**Computed substitution energy and distance to the site's neighbours of lutetium-doped crystals**

For each of 10 lutetium-doped crystals, the substitution energy and distance to the site's neighbours were calculated with MACE-MPA-0 in MACE and entered in the table below.

| crystal | crystal structure | defect | substitution energy (eV) | mean distance to neighbours (Å) |
|---|---|---|---|---|
| Cu2ZnSnS4 | I-4 | Lu-doped, cell of 32 atoms | -3.08 | 2.5460 |
| Au5Sn | R32 | Lu-doped, cell of 24 atoms | -2.50 | 3.0188 |
| Ca3VAs2C | P-6m2 | Lu-doped, cell of 28 atoms | -2.22 | 2.4658 |
| SrCu2O2 | I4_1/amd | Lu-doped, cell of 30 atoms | -1.02 | 2.2944 |
| YbH2 | Pnma | Lu-doped, cell of 48 atoms | -0.05 | 2.2232 |
| ZrSiC2 | P6_3mc | Lu-doped, +1% biaxial strain in the (0001) plane, cell of 32 atoms | 0.25 | 2.2986 |
| CaH2 | Pnma | Lu-doped, cell of 24 atoms | 0.25 | 2.2598 |
| ScNbCo2Sb2 | R3m | Lu-doped, cell of 24 atoms | 0.25 | 2.8929 |
| KBa2AsBr2 | P-6m2 | Lu-doped, cell of 24 atoms | 0.51 | 3.4121 |
| Ru | hcp | Lu-doped, cell of 36 atoms | 0.79 | 2.7868 |

Of the crystals in the table, Lu-doped Ru has the highest substitution energy, at 0.79 eV, and Lu-doped Cu2ZnSnS4 the lowest, at -3.08 eV. No clear relation between the distance to the site's neighbours and the substitution energy appears in this table.